## A table of band gaps for crystals that contain hafnium

For 13 crystals that contain hafnium we calculated the band gaps with RPBE, using PySCF, and the results are collected in the table below. Before the calculations, the structures were relaxed with a different method, PBE. The mean atomic mass is not a result of the calculations but follows directly from the formula.

```
crystal           structure  mean atomic mass (u)  band gap (eV)
LaHf3Bi5              P-62m                191.03            0.0
Hf2Ge                I4/mcm                143.20            0.0
HfRh3            Cu3Au type                121.81            0.0
HfPtSe2S2              Imm2                 99.27            0.5
HfW3C4                P-43m                 97.26            0.0
HfPbO3     cubic perovskite                 86.74            2.3
HfSi2Ge3                 Cm                 75.42            0.0
HfSn3C4               P-43m                 72.83            2.0
HfO2               fluorite                 70.16            4.1
HfSnO4                P-4m2                 60.20            1.8
HfGeO4                P-4m2                 52.52            0.9
HfTiO4                P-4m2                 48.39            2.3
HfSiO4                P-4m2                 45.10            2.1
```

There is a general tendency for the mean atomic mass to be lower where the band gap is larger. A counterexample is HfPbO3, whose band gap (2.3 eV) is larger than that of HfGeO4 (0.9 eV) but whose mean atomic mass (86.74 u) is higher than the value for HfGeO4 (52.52 u).

The same holds for HfPtSe2S2 relative to HfSi2Ge3, where the band gap is larger for HfPtSe2S2 (0.5 eV versus 0.0 eV) while the mean atomic mass is higher for HfPtSe2S2, at 99.27 u against 75.42 u. The band gap follows no steady trend along HfSiO4 2.1 eV, HfGeO4 0.9 eV, HfSnO4 1.8 eV, even though only one element changes down its group. Taken as a group, the 6 crystals that contain oxygen average 2.2 eV in band gap, against 0.4 eV for all other entries.